**Computed ionisation energy, minimum direct gap and electron affinity: films that contain hafnium**

Below are ionisation energy, minimum direct gap and electron affinity of 10 films that contain hafnium. All values were calculated with HSE06 in VASP. Structures had been relaxed with PBEsol before these calculations.

```
crystal,crystal structure,film,ionisation energy (eV),minimum direct gap (eV),electron affinity (eV)
HfO2(010),P2_1/c,7.8 Å,4.68,3.0,1.680
ZrHfO4(010),–,"7 Å, O at the surface",6.86,5.2,1.727
BaHfN2(11-20),R3m,9.1 Å,3.37,1.3,2.161
HfTiO4(100),Pmn2_1,3.9 Å,8.68,5.9,2.781
HfSiO4(110),I4_1/amd,9.3 Å,9.08,6.1,2.978
Hf2Ti2SeO7(100),–,"8 Å, Se at the surface",7.82,3.9,3.870
Hf2Ti2SO7(100),–,"8 Å, S at the surface",8.22,4.3,3.907
HfWO4(100),P2_1,9.8 Å,5.02,1.1,4.163
HfTiSeO3(001),–,"7 Å, Se at the surface",6.49,2.3,4.315
ZrHfSe4(100),I-4m2,5.3 Å,6.37,1.7,4.771
```

Ionisation energy ranges from 3.37 eV for BaHfN2(11-20) to 9.08 eV for HfSiO4(110). The ionisation energy and the minimum direct gap tend to rise together: a higher ionisation energy mostly comes with a larger minimum direct gap. ZrHfSe4(100) does not fit this trend. Its ionisation energy is higher than that of HfO2(010) (6.37 eV against 4.68 eV), yet its minimum direct gap is smaller (1.7 eV against 3.0 eV). Mean ionisation energy: 7.80 eV for the 4 crystals that contain titanium, 5.90 eV for the rest.